Maximum gap near the Fermi level and maximum atomic spin moment of point defects in crystals that contain selenium

The maximum gap near the Fermi level and maximum atomic spin moment of 12 point defects in crystals that contain selenium are shown below. They were computed with VASP at the mBJ level. The crystal structures had been relaxed with PBEsol before these calculations.

| crystal | crystal structure | defect | max. gap near the Fermi level (eV) | max. spin moment of an atom (μB) |
|---|---|---|---|---|
| SrLi4Se2I2 | P4/mmm | I vacancy (4-fold site), cell of 35 atoms | 1.579 | 0.023 |
| VTl3Se4 | I-43m | P-doped, cell of 32 atoms | 1.115 | 0.236 |
| Zn3HgSe2S2 | Amm2 | 12.5% Sb | 1.333 | 0.259 |
| Zn2TeSe | R3m | 14.3% Bi | 1.315 | 0.304 |
| BeSe | zinc blende | H interstitial, cell of 55 atoms | 1.473 | 0.309 |
| Zn4SeS3 | Pmm2 | As-doped, cell of 32 atoms | 2.252 | 0.320 |
| Zn2SeS | R3m | Sb-doped, cell of 28 atoms | 1.230 | 0.320 |
| K2Se | I4/mmm | Se-on-K antisite, +1.5% biaxial strain in the (001) plane, cell of 24 atoms | 1.337 | 0.334 |
| Y2CdSe4 | I4_1/amd | As-doped, cell of 28 atoms | 0.435 | 0.366 |
| Mg8SeS7 | P3m1 | 4.76% P | 3.611 | 0.372 |
| ZnCd5Se6 | R3 | Bi-doped, cell of 24 atoms | 1.811 | 0.380 |
| Na3SbSe4 | I-43m | As-doped, cell of 32 atoms | 0.686 | 0.436 |

Knowing the maximum gap near the Fermi level of a crystal in this table says little about its maximum atomic spin moment. Among these crystals, the maximum gap near the Fermi level is largest for Mg8SeS7 with 4.76% P and smallest for As-doped Y2CdSe4. The values are 3.611 eV and 0.435 eV. The 4 crystals that contain sulfur have a mean maximum gap near the Fermi level of 2.107 eV. The others have a mean of 1.219 eV.